Calculated with PET-OMat-S in UPET 0.3.1, the volume per atom, elastic constant C12 and elastic constant C33 of 10 crystals that contain niobium are collected in the table below.

| crystal | volume per atom (Å³) | C12 (GPa) | C33 (GPa) |
|---|---|---|---|
| TaNbCN (P4/mmm) | 11.133 | 300.7 | 631.6 |
| Hf2Nb2AlN5 (I4/mmm) | 10.907 | 232.9 | 472.8 |
| Ta2Nb3N5 (R-3m) | 10.999 | 216.6 | 300.3 |
| Nb4V2C3N3 (P3m1) | 10.534 | 192.8 | 431.9 |
| NbVN2 (P3m1) | 12.183 | 188.7 | 295.0 |
| ZrTi3Nb2N6 (P3m1) | 10.510 | 155.2 | 394.8 |
| Ta2NbRu3 (P4/mmm) | 16.171 | 146.4 | 303.1 |
| NbWB4 (P-6m2) | 9.587 | 120.6 | 563.3 |
| Ba2ScNbO6 (P4/mmm) | 14.521 | 79.2 | 226.1 |
| NbCr2AlS6 (R3) | 17.947 | 43.4 | 105.8 |

With 17.947 Å³, NbCr2AlS6 has the largest volume per atom listed, while NbWB4 has the smallest at 9.587 Å³. The table shows a tendency for a higher elastic constant C33 to go along with a smaller volume per atom.

Against the tendency, TaNbCN has a higher elastic constant C33 than ZrTi3Nb2N6 (631.6 GPa against 394.8 GPa) and still a volume per atom that is larger, 11.133 Å³ against 10.510 Å³. The comparison of Ta2NbRu3 with NbVN2 gives one more exception. Here Ta2NbRu3 shows the higher elastic constant C33, 303.1 GPa against 295.0 GPa, whereas its volume per atom of 16.171 Å³ is larger than the value of 12.183 Å³ for NbVN2. The 6 crystals that contain nitrogen have a mean volume per atom of 11.044 Å³, the others one of 14.556 Å³. Whether every crystal listed here can actually be made is not settled by these calculations. Some are known only on paper.